## Formation energy, minimum optical phonon frequency and minimum direct gap of crystals of space group P4/mmm that contain oxygen

This page collects calculated formation energy, minimum optical phonon frequency and minimum direct gap for 6 crystals of space group P4/mmm that contain oxygen. The calculations used WC in SIESTA 5.4.2. The mean atomic mass follows directly from each formula.

| crystal | formation energy (eV/atom) | min. optical phonon at Γ (cm⁻¹) | minimum direct gap (eV) | mean atomic mass (u) |
|---|---|---|---|---|
| Ca2ZrSnO6 | −2.8144 | −158.4 | 2.8 | 38.61 |
| Ba2ZrPbO6 | −2.6686 | −72.5 | 1.4 | 66.91 |
| Sr2ZrPbO6 | −2.5593 | −180.7 | 1.8 | 56.97 |
| ZrTiPb2O6 | −2.5260 | −203.6 | 1.6 | 64.95 |
| ZrTiSn2O6 | −2.4316 | −209.6 | 1.2 | 47.25 |
| Mg2ZrSnO6 | −2.1800 | −257.5 | 1.1 | 35.45 |

The highest minimum optical phonon frequency in the table belongs to Ba2ZrPbO6, at −72.5 cm⁻¹. The lowest belongs to Mg2ZrSnO6, at −257.5 cm⁻¹. Where the formation energy is higher, the minimum optical phonon frequency is usually lower.

An example against the trend: Ba2ZrPbO6 has a formation energy of −2.6686 eV/atom, Ca2ZrSnO6 one of −2.8144 eV/atom. The minimum optical phonon frequency of Ba2ZrPbO6 is −72.5 cm⁻¹, which is higher than −158.4 cm⁻¹ for Ca2ZrSnO6. The mean minimum optical phonon frequency is −152.3 cm⁻¹ for the 3 crystals that contain lead. It is −208.5 cm⁻¹ for all other entries. A negative frequency in the table below is an imaginary one. Its presence tells us the structure cannot stay in this form.